## Gap between filled and empty levels, defect formation energy and maximum shift of a host atom of carbon vacancies

This table reports the gap between filled and empty levels, defect formation energy and maximum shift of a host atom of 8 carbon vacancies, calculated with PBEsol using VASP 6.6.1.

| crystal | crystal structure | defect | gap between filled and empty levels (eV) | defect formation energy (eV) | max. shift of a host atom (Å) |
|---|---|---|---|---|---|
| SiC | P6_3mc | C vacancy (site 2 of 3), cell of 47 atoms | 0.02 | 4.0 | 0.096 |
| TiSi5C6 | P3m1 | C vacancy (site 5 of 6), cell of 47 atoms | 0.00 | 3.4 | 0.062 |
| Si2C3 | I-4m2 | C vacancy (site 4 of 4), cell of 49 atoms | 0.70 | 3.2 | 0.223 |
| SnC | wurtzite | C vacancy, cell of 35 atoms | 0.00 | 2.2 | 0.078 |
| SiC2 | P3m1 | C vacancy (site 1 of 4), −1.2% biaxial strain in the (0001) plane, cell of 23 atoms | 0.16 | 1.8 | 0.334 |
| Si2CSO | Cc | C vacancy, cell of 29 atoms | 1.91 | 1.6 | 0.613 |
| Mg3TeC | Pm-3m | C vacancy, cell of 39 atoms | 0.00 | 1.4 | 0.063 |
| Si2GeSnC4 | Pm | C vacancy (next to 1 Ge, 1 Si and 2 Sn), cell of 31 atoms | 0.00 | 1.0 | 0.230 |

Crystals with a larger maximum shift of a host atom tend to have a larger gap between filled and empty levels as well. An exception is the C vacancy in Si2GeSnC4: its maximum shift of a host atom (0.230 Å) is larger than that of the C vacancy in SiC (0.096 Å), yet its gap between filled and empty levels, 0.00 eV, is smaller than that of the C vacancy in SiC (0.02 eV). For each defect, the energy refers to a neutral defect and to atoms exchanged with the pure elements.